# Computed volume per atom and lattice parameter c for crystals of space group Cmm2 that contain carbon

Below are 8 crystals of space group Cmm2 that contain carbon with their volume per atom and lattice parameter c. We computed them with r2SCAN, using GPAW.

| crystal | volume per atom (Å³) | c (Å) |
|---|---|---|
| Zr3Ge2PbC2 | 22.1 | 6.01 |
| Hf3Ge2PbC2 | 21.8 | 5.94 |
| Si5Sn2C | 20.4 | 5.51 |
| Zr3TaGe2C2 | 20.2 | 6.36 |
| Ta3Ge2PbC2 | 19.9 | 5.70 |
| Mo3Ge2PbC2 | 18.5 | 5.74 |
| Si3Ge2PbC2 | 16.9 | 5.37 |
| Si2GeC | 15.2 | 4.91 |

In most cases, the crystal with the larger lattice parameter c also has the larger volume per atom. Compare Zr3TaGe2C2 and Hf3Ge2PbC2. Zr3TaGe2C2 has a larger lattice parameter c (6.36 Å, against 5.94 Å for Hf3Ge2PbC2), but a smaller volume per atom (20.2 Å³, against 21.8 Å³).

These calculations do not show whether all of these crystals can be made. Some exist only on paper.